Calculated band gaps of crystals of space group Immm

Calculations with PBE0@PBE in GPAW 26.7.0 were carried out for 8 crystals of space group Immm, and the resulting band gaps are tabulated below. The geometries were taken from an earlier relaxation carried out with PBEsol. The column of mean atomic masses was derived from the formulas, not from the calculations.

| crystal | band gap (eV) | mean atomic mass (u) |
|---|---|---|
| Ca2MgF6 | 9.8 | 24.27 |
| Rb6TeSe2 | 3.4 | 88.71 |
| Zr2GeO6 | 2.9 | 39.01 |
| SiGe2SnO8 | 4.6 | 35.00 |
| SiGe3O8 | 4.9 | 31.16 |
| Hf2SiSnO8 | 4.7 | 52.65 |
| Li5BrCl4 | 7.7 | 25.64 |
| Li2PdO2 | 3.8 | 30.46 |

A tendency can be seen in the table: where the mean atomic mass is higher, the band gap is usually smaller. If Hf2SiSnO8 is compared with Li2PdO2, the tendency is seen to be reversed. The mean atomic mass of Hf2SiSnO8 (52.65 u) is higher than that of Li2PdO2 (30.46 u), whereas its band gap (4.7 eV) is larger than that of Li2PdO2 (3.8 eV). The largest band gap in the table is found for Ca2MgF6, at 9.8 eV, and the smallest band gap for Zr2GeO6, at 2.9 eV. If the crystals that contain oxygen are taken separately, 5 in number, their mean band gap is found to be 4.2 eV, compared with 7.0 eV for the remainder.